**Results for crystals that contain oxygen: density and mean nearest-neighbour distance**

Listed here are density and mean nearest-neighbour distance for 11 crystals that contain oxygen. The values were obtained from calculations with PET-OMat-S in UPET. The mean atomic mass is derived from the chemical formula rather than from the calculations.

```
crystal    structure  mean atomic mass (u)  density (g/cm³)  mean nearest-neighbour distance (Å)
BaSb2O6        P-31m                  53.0            5.361                               2.1052
WAsO4         I4_1/a                  53.8            8.084                               2.0638
NaRhO2          R-3m                  39.5            5.890                               2.1652
KLaHf2O6        Pmm2                  63.1            7.438                               2.1931
LaRu2BiO6     P4/mmm                  64.6            8.500                               2.1511
ScTaO4         I-4m2                  48.3            5.944                               2.0069
MgTaVO6           Cm                  39.1            5.351                               1.8394
SrZrCo2O6     P4/mmm                  39.3            6.276                               2.0046
SrNb2O6       P4/mmm                  41.0            4.758                               2.0779
Ag2CO3           P-1                  46.0            5.225                               1.6118
Zn3P2O8       P2_1/c                  29.7            3.819                               1.6469
```

Where the density is higher, the mean atomic mass is usually higher too. One exception is given by SrZrCo2O6 and BaSb2O6, with values of density of 6.276 g/cm³ and 5.361 g/cm³ and values of mean atomic mass of 39.3 u and 53.0 u. Here the crystal with the higher density, SrZrCo2O6, has the lower mean atomic mass. Density is mean atomic mass divided by volume per atom. For BaSb2O6, the volume per atom is 16.410 Å³, against 10.391 Å³ for SrZrCo2O6, and this difference outweighs the heavier atoms of BaSb2O6. BaSb2O6 is therefore the less dense. At the top of the range in density stands LaRu2BiO6 with 8.500 g/cm³. At the bottom stands Zn3P2O8 with 3.819 g/cm³.

The synthesis of all of these crystals is not shown to be possible by such calculations. Some exist only on paper.